## Films with (100) faces and their electron affinity, ionisation energy and minimum direct gap

For this table we took 8 films with (100) faces and ran PBEsol+D3(BJ) calculations in SIESTA to get their electron affinity, ionisation energy and minimum direct gap. We did not relax the structures in these runs. That had been done beforehand with PBEsol.

\begin{tabular}{lrrrrr}
\hline
crystal & crystal structure & film & electron affinity (eV) & ionisation energy (eV) & minimum direct gap (eV) \\
\hline
SnO2(100) & I4/m & 16.0 Å & 6.323 & 7.1 & 1.167 \\
Ag2GeS3(100) & Cmc2\_1 & 17.5 Å & 4.615 & 5.6 & 1.012 \\
Ga2O3(100) & C2/m & 6.0 Å & 4.908 & 7.1 & 2.187 \\
AgAuTe(100) & Cmcm & 6.6 Å & 3.975 & 4.8 & 0.873 \\
KCuS2(100) & Cmcm & 5.4 Å & 3.585 & 4.3 & 0.906 \\
NaAgO2(100) & C2/m & 8.4 Å & 4.880 & 5.4 & 0.925 \\
GaInP2(100) & Pmn2\_1 & 8.0 Å & 3.956 & 5.3 & 1.369 \\
MgGeO3(100) & Pnma & 10.3 Å & 4.263 & 6.3 & 2.054 \\
\hline
\end{tabular}

Ga2O3(100) stood out with the largest minimum direct gap of the set, 2.187 eV, and AgAuTe(100) with the smallest minimum direct gap, 0.873 eV. As a tendency rather than a strict rule, the crystals with the higher ionisation energies also had the larger minimum direct gaps. Ag2GeS3(100) and GaInP2(100) were among the cases that broke the trend. With 5.6 eV, Ag2GeS3(100) had an ionisation energy that was higher than the 5.3 eV of GaInP2(100), and still its minimum direct gap of 1.012 eV was smaller than the 1.369 eV of GaInP2(100).